# Calculated minimum direct gaps of crystals that contain caesium

For 10 crystals that contain caesium, the table shows the minimum direct gaps. These were obtained from PBEsol calculations in CP2K. The structures used here come from an earlier relaxation with PBE. The mean atomic mass is not a result of the calculations. It follows from the formula.

| crystal | structure | mean atomic mass (u) | minimum direct gap (eV) |
|---|---|---|---|
| CsRbAu6S4 | Cm | 127.4 | 1.5 |
| Cs2CdSnI6 | P4/m | 125.8 | 1.4 |
| Cs2Pb2Br3Cl3 | P-4m2 | 102.6 | 1.7 |
| Cs2Se3 | Cmc2_1 | 100.5 | 0.8 |
| Cs2InTlF6 | Fm-3m | 69.9 | 4.4 |
| CsH | CsCl type | 67.0 | 2.5 |
| Cs2LiYCl6 | Fm-3m | 57.4 | 4.8 |
| CsMgCl3 | P6_3/mmc | 52.7 | 4.9 |
| Cs3NbO8 | I-42m | 51.6 | 2.9 |
| CsLuTi2O6 | Amm2 | 50.0 | 3.2 |

At the top of the range in minimum direct gap stands CsMgCl3, with 4.9 eV. At the bottom stands Cs2Se3, with 0.8 eV. Crystals with a higher mean atomic mass mostly have a smaller minimum direct gap. There are exceptions. CsRbAu6S4 does not fit the pattern when set beside Cs2Se3. Its mean atomic mass is higher (127.4 u against 100.5 u). Its minimum direct gap is larger (1.5 eV against 0.8 eV). Cs2InTlF6 and Cs3NbO8 also depart from the trend. With 69.9 u, Cs2InTlF6 has a higher mean atomic mass than Cs3NbO8, which has 51.6 u. The minimum direct gap of Cs2InTlF6 (4.4 eV) is still larger than the minimum direct gap of Cs3NbO8 (2.9 eV). The minimum direct gap averages 3.8 eV over the 3 crystals that contain chlorine. Over the rest it averages 2.4 eV.